The table below lists the density of states near the Fermi level and volume per atom of 10 crystals of four elements, all calculated with LDA in SIESTA 5.4.2.

```
crystal,DOS within 0.2 eV of the Fermi level (states/eV per atom),volume per atom (Å³)
HfSnTe2Se2 (Pm),0.30,27.738
NbSnSe2S2 (P2/m),0.46,22.158
ZrCdSeO2 (P4/mmm),0.22,17.613
Si3Ge2PbC2 (R3m),0.21,16.121
PdPt2RuSi4 (Pm),0.29,14.265
NbAlWC (P-3m1),0.39,13.475
NbSnPb2O6 (P4/mmm),0.34,13.434
Al3PtRhIr (P4mm),0.24,13.425
TaVCN (P-6m2),0.46,11.310
Zr2HfTiN4 (Pmm2),0.34,10.960
```

Knowing the density of states near the Fermi level of a crystal in this table tells us little about its volume per atom. The mean density of states near the Fermi level is 0.40 states/eV per atom for the 3 crystals that contain niobium and 0.29 states/eV per atom for all the others.

A calculation of this kind does not establish that each crystal can be made, and some of these are known only on paper.